### Notes on films that contain copper: surface energy and mean nearest-neighbour distance

Below are 13 films that contain copper. For each, the surface energy and mean nearest-neighbour distance were calculated with PBEsol, using Quantum ESPRESSO 7.5.

\begin{tabular}{lrrrr}
\hline
crystal & crystal structure & film & surface energy (J/m²) & mean nearest-neighbour distance (Å) \\
\hline
CdCu2SnO4(010) & C2/m & 8.1 Å & 0.9 & 1.90 \\
CoCu2(311) & fluorite & 4.9 Å & 0.5 & 2.36 \\
NiCu(10-10) & R-3m & 3.6 Å & 2.4 & 2.38 \\
InCuSe2(11-20) & P3m1 & 4.1 Å & 0.3 & 2.38 \\
NiCu2(100) & Immm & 3.7 Å & 2.2 & 2.39 \\
CoCu(001) & P2/m & 22.3 Å & 2.0 & 2.42 \\
ZrCuSi2(100) & P4/nmm & 7.4 Å & 2.1 & 2.45 \\
NiCu5(110) & P4/mmm & 7.1 Å & 2.0 & 2.45 \\
NiCuRu2(11-20) & R-3m & 5.2 Å & 2.8 & 2.46 \\
CuAg(110) & P4/nmm & 5.9 Å & 1.3 & 2.52 \\
Mg3Cu5(010) & Amm2 & 12.0 Å & 1.5 & 2.53 \\
Cu3Au(111) & Cu3Au type & 8.6 Å & 1.4 & 2.58 \\
In2Cu(010) & C2/m & 8.6 Å & 0.6 & 2.60 \\
\hline
\end{tabular}

The table gives no sign of a clear link between the mean nearest-neighbour distance and the surface energy.